# Crystals that contain antimony: density and mean nearest-neighbour distance

Calculated values of density and mean nearest-neighbour distance for 8 crystals that contain antimony follow. Method: PET-OMAD-S. Program: UPET. The column of mean atomic mass comes from the chemical formula alone.

| crystal | mean atomic mass (u) | density (g/cm³) | mean nearest-neighbour distance (Å) |
|---|---|---|---|
| AlGaSbP (P3m1) | 62.4 | 4.29 | 2.4354 |
| GaSb3As3P (R3m) | 86.3 | 4.58 | 2.5792 |
| Al2Ga5Sb3As4 (R3m) | 76.3 | 5.01 | 2.5043 |
| GaSbAs2 (Pm) | 85.3 | 5.32 | 2.5202 |
| AlGaInBiSb4 (I-4) | 113.4 | 5.63 | 2.7392 |
| CsAg2SbTe4 (I-42m) | 122.6 | 5.71 | 2.8834 |
| Sb2Te3 (C2/c) | 125.3 | 6.74 | 2.9139 |
| CaHgSb (P-62m) | 120.8 | 7.49 | 3.0460 |

Of all entries, CaHgSb shows the largest mean nearest-neighbour distance (3.0460 Å) and AlGaSbP the smallest mean nearest-neighbour distance (2.4354 Å). In most cases, the mean nearest-neighbour distance is larger where the density is higher. Compare Al2Ga5Sb3As4 and GaSb3As3P: density 5.01 g/cm³ against 4.58 g/cm³, mean nearest-neighbour distance 2.5043 Å against 2.5792 Å. Despite the higher density, Al2Ga5Sb3As4 has the smaller mean nearest-neighbour distance.